Below are 13 crystals of three elements with their minimum direct gaps. We computed them with PBE0, using VASP. Before the calculations, the structures were relaxed with LDA. The mean atomic mass was not computed. It is taken from each formula.

```
crystal	mean atomic mass (u)	minimum direct gap (eV)
ZrSi2O6 (C222)	27.0	7.798
CaTiO3 (P4mm)	27.2	5.142
ZrTi3O8 (Cmmm)	30.2	4.491
AlCuO2 (R-3m)	30.6	4.751
YAlO3 (P3m1)	32.8	5.689
SrTiO3 (P4mm)	36.7	4.398
BaCO3 (C2/m)	39.5	6.998
BaTiO3 (P4mm)	46.6	4.191
Ga3AsP2 (P3m1)	57.7	3.041
GaInP2 (P3m1)	61.6	2.311
Ga3As2P (P3m1)	65.0	2.556
Ga3SbAs2 (P3m1)	80.1	1.200
Cd2SeS (P3m1)	84.0	2.455
```

Across the table, the minimum direct gap ranges from 1.200 eV for Ga3SbAs2 to 7.798 eV for ZrSi2O6. A higher mean atomic mass tends to go with a smaller minimum direct gap. Not all crystals follow this. BaCO3 has a higher mean atomic mass than ZrTi3O8, 39.5 u against 30.2 u. Its minimum direct gap, 6.998 eV, is still larger than the 4.491 eV of ZrTi3O8. ZrSi2O6 and CaTiO3 match closely in mean atomic mass, at 27.0 u and 27.2 u. In minimum direct gap they differ clearly, at 7.798 eV and 5.142 eV.